Table of density of states near the Fermi level, formation energy and net spin moment per atom for crystals of space group P4/mmm that contain palladium

I ran PBE calculations in CP2K for 10 crystals of space group P4/mmm that contain palladium. The table gives their density of states near the Fermi level, formation energy and net spin moment per atom. The mean atomic mass was not calculated. It is read off from the formula of each crystal.

```
crystal  mean atomic mass (u)  DOS within 0.2 eV of the Fermi level (states/eV per atom)  formation energy (eV/atom)  net moment per atom (μB)
Mn2CoPd                  68.8                                                       0.43                      -0.181                     2.284
Mn2PdPt                 102.8                                                       0.51                      -0.389                     2.252
Mn2PdRh                  79.8                                                       0.52                      -0.289                     2.238
Fe2CoPd                  69.3                                                       0.62                      -0.059                     1.975
Mn2PdIr                 102.1                                                       0.66                      -0.232                     2.195
Fe2PdPt                 103.3                                                       0.67                      -0.191                     1.692
InFePd6                 101.1                                                       0.73                      -0.258                     0.548
MnFePd6                  93.7                                                       0.76                      -0.212                     1.108
FeAuPd6                 111.4                                                       0.97                      -0.101                     0.610
Ti6PdPt                  73.6                                                       1.48                      -0.395                     0.215
```

Mn2CoPd comes out with the largest net spin moment per atom, 2.284 μB. At the other end is Ti6PdPt, with 0.215 μB. Crystals with a higher density of states near the Fermi level mostly have a smaller net spin moment per atom. It is a tendency, not a strict rule. Against this, Mn2PdIr has a higher density of states near the Fermi level than Fe2CoPd (0.66 states/eV per atom against 0.62 states/eV per atom). Its net spin moment per atom, 2.195 μB, is larger than that of Fe2CoPd, 1.975 μB. Averaged over the 5 crystals that contain manganese, the net spin moment per atom is 2.015 μB. For the rest it is 1.008 μB.